### Point defects in crystals that contain germanium and their defect formation energy and maximum shift of a host atom

The table lists the defect formation energy and maximum shift of a host atom of 12 point defects in crystals that contain germanium. We calculate all values with PBE in GPAW.

| crystal | crystal structure | defect | defect formation energy (eV) | max. shift of a host atom (Å) |
|---|---|---|---|---|
| AlGeAsSe | P4/mmm | As-on-Se antisite, cell of 32 atoms | 0.6 | 0.07 |
| Si3Ge | P2_1/m | Si interstitial, cell of 33 atoms | 3.1 | 0.13 |
| SiGe | Imm2 | Si-on-Ge antisite (next to 3 Ge and 1 Si), −1% biaxial strain in the (001) plane, cell of 32 atoms | 0.1 | 0.05 |
| Zr3GeO8 | I-42m | O vacancy (3-fold site), cell of 23 atoms | 5.9 | 0.18 |
| Si3Ge5 | P3m1 | Li interstitial, cell of 33 atoms | 0.2 | 0.05 |
| GaGeTe | – | Te-on-Ge antisite, sheet, cell of 24 atoms | 1.3 | 0.33 |
| Si2Ge3Sn | Imm2 | Ge vacancy (next to 2 Ge and 2 Si), cell of 29 atoms | 2.7 | 0.47 |
| GeSiC2 | P-4m2 | Si-on-C antisite, cell of 32 atoms | 3.0 | 0.25 |
| Si4GeC5 | I-4m2 | C interstitial, cell of 51 atoms | 6.2 | 0.65 |
| SiGe2Sn | R3m | Ge-on-Si antisite, cell of 28 atoms | -0.2 | 0.05 |
| SiGe2 | Imm2 | Ge vacancy (next to 1 Ge and 3 Si), cell of 29 atoms | 3.3 | 0.39 |
| Si6GeC5 | Cm | Ge-on-C antisite (site 1 of 5), cell of 24 atoms | 2.7 | 0.38 |

The maximum shift of a host atom and the defect formation energy mostly rise together: a larger maximum shift of a host atom usually comes with a higher defect formation energy. The trend breaks for the Ge vacancy in Si2Ge3Sn and the O vacancy in Zr3GeO8. Although the maximum shift of a host atom of the Ge vacancy in Si2Ge3Sn is larger (0.47 Å, compared with 0.18 Å for the O vacancy in Zr3GeO8), the defect formation energy of the Ge vacancy in Si2Ge3Sn is lower (2.7 eV, compared with 5.9 eV). The same happens with the Te-on-Ge antisite in GaGeTe and the Si interstitial in Si3Ge. The Te-on-Ge antisite in GaGeTe has the larger maximum shift of a host atom, at 0.33 Å compared with 0.13 Å for the Si interstitial in Si3Ge, but its defect formation energy is lower, at 1.3 eV against 3.1 eV. Of all the crystals here, the C interstitial in Si4GeC5 shows the highest defect formation energy, at 6.2 eV, while the Ge-on-Si antisite in SiGe2Sn shows the lowest defect formation energy, at -0.2 eV. Taking the 3 crystals that contain carbon as one group, we obtain a mean defect formation energy of 4.0 eV. The other crystals give 1.9 eV. The defect energies assume neutral defects and atoms exchanged with the pure elements.